### Table of Debye temperature and Young's modulus for crystals that contain silicon

This table holds 9 crystals that contain silicon. For each one it gives the Debye temperature and Young's modulus, as calculated with PBE in Quantum ESPRESSO.

| crystal | elastic Debye temperature (K) | Young's modulus (GPa) |
|---|---|---|
| Rb2SiF6 (Fm-3m) | 196.97 | 20.2 |
| BaSi2 (P4_332) | 319.75 | 84.2 |
| Zn4SiSnO8 (F-43m) | 392.32 | 107.6 |
| ZrSiC2 (P6_3mc) | 461.72 | 129.2 |
| Si4Ge3C (P-43m) | 510.99 | 157.3 |
| SiPbC2 (I-42d) | 511.96 | 259.5 |
| V4Co4Si3Sn (P-43m) | 523.13 | 235.1 |
| Si3SnC4 (P-43m) | 830.89 | 348.6 |
| Si2N2O (Cmc2_1) | 837.71 | 227.1 |

Of all crystals here, Si2N2O has the highest Debye temperature. Its value is 837.71 K. The lowest Debye temperature belongs to Rb2SiF6, with 196.97 K. As a rule, the Debye temperature is higher where the Young's modulus is higher. The rule does not always hold. Among the departures from this tendency is SiPbC2. Its Young's modulus of 259.5 GPa exceeds the 227.1 GPa of Si2N2O, whereas its Debye temperature (511.96 K) is lower than the 837.71 K found for Si2N2O.